Calculated densities for crystals of two elements

We calculated the densities of 12 crystals of two elements with PBE. The calculations were run in VASP, and the results are collected in the table below. Unlike the other columns, the mean atomic mass was not calculated but simply taken from the formula.

```
crystal	structure	density (g/cm³)	mean atomic mass (u)
BeAl	P4/mmm	2.364	18.00
MoF2	R3m	5.725	44.65
HgF6	Fm-3m	5.881	44.94
LiY	Cmcm	3.162	47.92
K2Br	I4/mmm	1.922	52.70
Ge2P	antifluorite	4.789	58.74
LiSm	P2_1/m	4.850	78.65
PdBr3	Cu3Au type	5.762	86.53
Zn2Tl	P6/mmm	8.270	111.71
InTe2	I4/mmm	6.304	123.34
PbSe	CsCl type	8.797	143.09
WTe	P6/mmm	12.142	155.72
```

As a rule, crystals with a higher mean atomic mass also have a higher density, though the tendency is not strict. K2Br and MoF2 show an exception. The mean atomic mass is higher for K2Br (52.70 u, against 44.65 u for MoF2), yet the density of K2Br is lower: 1.922 g/cm³ against 5.725 g/cm³.

The lower density of K2Br compared with MoF2, despite its heavier atoms, comes from the space each atom occupies: 45.52 Å³ for K2Br, against 12.95 Å³ for MoF2. Comparing Ge2P with HgF6 gives one more exception: Ge2P has a higher mean atomic mass, 58.74 u against 44.94 u, yet a lower density, 4.789 g/cm³ against 5.881 g/cm³. For Ge2P, the heavier atoms would by themselves give a higher density than for HgF6. Its atoms, however, take up more room (20.37 Å³ per atom against 12.69 Å³), and this is what makes Ge2P the less dense of the two. Among these crystals the density is highest for WTe and lowest for K2Br, with values of 12.142 g/cm³ and 1.922 g/cm³.